# The minimum direct gap and mean nearest-neighbour distance of films with (010) faces

Below you will find 8 films with (010) faces. Their minimum direct gap and mean nearest-neighbour distance were calculated with PBE, and VASP 6.6.1 was the program used.

| crystal | crystal structure | film | minimum direct gap (eV) | mean nearest-neighbour distance (Å) |
|---|---|---|---|---|
| ZrHf3O8(010) | Immm | 10.3 Å | 2.668 | 2.03 |
| AlBN2(010) | Cm | 6.7 Å | 1.913 | 1.55 |
| Sc2BiN3(010) | Immm | 4.8 Å | 1.903 | 2.14 |
| ZrWN2O2(010) | Pc | 15.3 Å | 1.709 | 1.94 |
| Mg2CdHgTe4(010) | Cm | 7.0 Å | 1.632 | 2.79 |
| Al2GaIn2P5(010) | Cm | 8.0 Å | 1.616 | 2.40 |
| ZnSb(010) | Pbca | 3.9 Å | 1.270 | 2.59 |
| Al5GaAs4P2(010) | Cm | 6.0 Å | 0.377 | 2.40 |

Looking down the column, ZrHf3O8(010) has the largest minimum direct gap in the table (2.668 eV), while Al5GaAs4P2(010) has the smallest (0.377 eV). One trend stands out: when the minimum direct gap is larger, the mean nearest-neighbour distance is in most cases smaller. Looking closely, Mg2CdHgTe4(010) and Al5GaAs4P2(010) do not fit the pattern. The minimum direct gap is 1.632 eV for Mg2CdHgTe4(010) and 0.377 eV for Al5GaAs4P2(010), while the mean nearest-neighbour distance is 2.79 Å for Mg2CdHgTe4(010) and 2.40 Å for Al5GaAs4P2(010), so the mean nearest-neighbour distance of Mg2CdHgTe4(010) is larger. Two crystals, AlBN2(010) and Sc2BiN3(010), have nearly equal minimum direct gap (1.913 eV, 1.903 eV). Their mean nearest-neighbour distance, on the other hand, is clearly different: 1.55 Å compared with 2.14 Å.